# Calculated density of states near the Fermi level, net spin moment per atom and degree of spin polarisation near the Fermi level for a set of crystals that contain lead

The density of states near the Fermi level, net spin moment per atom and degree of spin polarisation near the Fermi level of 10 crystals that contain lead were determined by PBE calculations in GPAW 26.7.0 and are presented below. All calculations were performed on structures previously relaxed at the PBEsol level. The mean atomic mass is not a computed quantity but follows directly from the chemical formula.

| crystal | structure | DOS within 0.2 eV of the Fermi level (states/eV per atom) | net moment per atom (μB) | degree of spin polarisation (%) | mean atomic mass (u) |
|---|---|---|---|---|---|
| TaRuPb2O6 | P4/mmm | 0.34 | 0.1 | 30.6 | 79.24 |
| TiRuPb2O6 | I4/m | 0.27 | 0.2 | 72.7 | 65.93 |
| VPbO3 | P4mm | 0.27 | 0.2 | 100.0 | 61.23 |
| CoPb3S4 | Cmmm | 0.54 | 0.4 | 73.4 | 101.10 |
| FePb3S4 | Cmmm | 0.45 | 0.5 | 97.5 | 100.71 |
| TaMnSi2Pb2 | C2/m | 0.58 | 0.6 | 26.7 | 117.74 |
| FePb2TeSe2 | P3m1 | 0.79 | 0.6 | 60.9 | 125.96 |
| TiMnZnPb | Pmm2 | 0.81 | 0.7 | 10.1 | 93.85 |
| Fe3RuPb4 | R3 | 0.61 | 0.9 | 35.4 | 137.18 |
| MnCoPb | half-Heusler | 0.97 | 1.2 | 53.2 | 107.02 |

Averaged over the 3 crystals that contain oxygen, the density of states near the Fermi level is 0.29 states/eV per atom. The other crystals average 0.68 states/eV per atom. In general, the density of states near the Fermi level is higher where the net spin moment per atom is larger, although the relation is not strict. A counterexample is given by TiRuPb2O6 and TaRuPb2O6. With a net spin moment per atom of 0.2 μB, TiRuPb2O6 exceeds TaRuPb2O6 (0.1 μB) in this respect, but its density of states near the Fermi level, 0.27 states/eV per atom, is lower than the 0.34 states/eV per atom found for TaRuPb2O6.